In what follows, 15 films that contain beryllium are compared by their electron affinity, ionisation energy, minimum direct gap and mean nearest-neighbour distance, all calculated with PBEsol in GPAW.

| crystal | crystal structure | film | electron affinity (eV) | ionisation energy (eV) | minimum direct gap (eV) | mean nearest-neighbour distance (Å) |
|---|---|---|---|---|---|---|
| BeS(10-10) | wurtzite | 11.8 Å | 3.1 | 6.35 | 3.98 | 2.05 |
| BeSe(110) | zinc blende | 3.6 Å | 3.0 | 6.31 | 3.90 | 2.13 |
| Zn2BeS3(11-20) | P3m1 | 7.3 Å | 3.2 | 6.22 | 2.98 | 2.16 |
| Zn3BeSeS3(11-20) | P3m1 | 5.6 Å | 3.5 | 6.12 | 2.63 | 2.21 |
| K2Be2AsP(11-20) | P-6m2 | 3.8 Å | 1.9 | 3.49 | 1.62 | 2.39 |
| BeCd4Te3Se2(010) | Cm | 8.7 Å | 3.9 | 5.51 | 1.61 | 2.51 |
| NaBeAs(11-20) | P6_3/mmc | 7.6 Å | 3.1 | 4.65 | 1.60 | 2.36 |
| BeGeAs2(11-20) | P3m1 | 3.8 Å | 4.2 | 5.60 | 1.55 | 2.23 |
| ZnBe3Cd2Te3Se3(10-10) | P31m | 18.3 Å | 3.8 | 5.34 | 1.53 | 2.35 |
| LiBeAs(100) | P4/nmm | 14.9 Å | 3.0 | 4.16 | 1.47 | 2.39 |
| BeGeAsP(11-20) | R3m | 3.8 Å | 4.5 | 5.56 | 1.43 | 2.19 |
| CaBe2As2(11-20) | P-3m1 | 5.8 Å | 3.5 | 4.20 | 1.11 | 2.36 |
| Be3Si3AsP5(11-20) | – | 11 Å, As at the surface | 5.0 | 5.19 | 0.87 | 2.16 |
| Be3Si3SbP5(11-20) | – | 11 Å, Sb at the surface | 4.8 | 4.95 | 0.74 | 2.17 |
| Mg4Be2Ge3(111) | – | 11 Å, Be at the surface | 4.6 | 4.91 | 0.64 | 2.68 |

A larger electron affinity is, for the most part, accompanied by a smaller minimum direct gap. An exception appears with Zn3BeSeS3(11-20) and LiBeAs(100). Although Zn3BeSeS3(11-20) has the larger electron affinity (3.5 eV against 3.0 eV), its minimum direct gap of 2.63 eV is larger than the 1.47 eV of LiBeAs(100). Averaged over the 3 crystals that contain sulfur, the minimum direct gap comes to 3.20 eV, while the others average 1.51 eV.